# Table of lattice parameter a, Debye temperature and formation energy for crystals of space group Fm-3m that contain iridium

This section collects lattice parameter a, Debye temperature and formation energy for 6 crystals of space group Fm-3m that contain iridium. All values are my own SevenNet-0 results from SevenNet.

```json
[
  {"crystal": "HfFeIr6", "a (Å)": 7.79, "elastic Debye temperature (K)": 273.74, "formation energy (eV/atom)": -0.356},
  {"crystal": "HfVIr6", "a (Å)": 7.82, "elastic Debye temperature (K)": 267.88, "formation energy (eV/atom)": -0.587},
  {"crystal": "HfTiIr6", "a (Å)": 7.85, "elastic Debye temperature (K)": 245.61, "formation energy (eV/atom)": -0.748},
  {"crystal": "HfNbIr6", "a (Å)": 7.89, "elastic Debye temperature (K)": 239.98, "formation energy (eV/atom)": -0.697},
  {"crystal": "In6IrSi2O8", "a (Å)": 10.21, "elastic Debye temperature (K)": 244.22, "formation energy (eV/atom)": -1.623},
  {"crystal": "In6IrSn2O8", "a (Å)": 10.43, "elastic Debye temperature (K)": 218.60, "formation energy (eV/atom)": -1.278}
]
```

- Of all entries, HfFeIr6 shows the highest Debye temperature (273.74 K) and In6IrSn2O8 the lowest (218.60 K).
- As a rule, a higher Debye temperature goes with a smaller lattice parameter a here, with some exceptions.
- The tendency does not hold for In6IrSi2O8 and HfNbIr6. Although In6IrSi2O8 has the higher Debye temperature, 244.22 K compared with 239.98 K, its lattice parameter a of 10.21 Å is larger than the 7.89 Å of HfNbIr6.
- Although the Debye temperature of HfTiIr6 (245.61 K) is close to that of In6IrSi2O8 (244.22 K), their values of lattice parameter a, 7.85 Å and 10.21 Å, are well separated.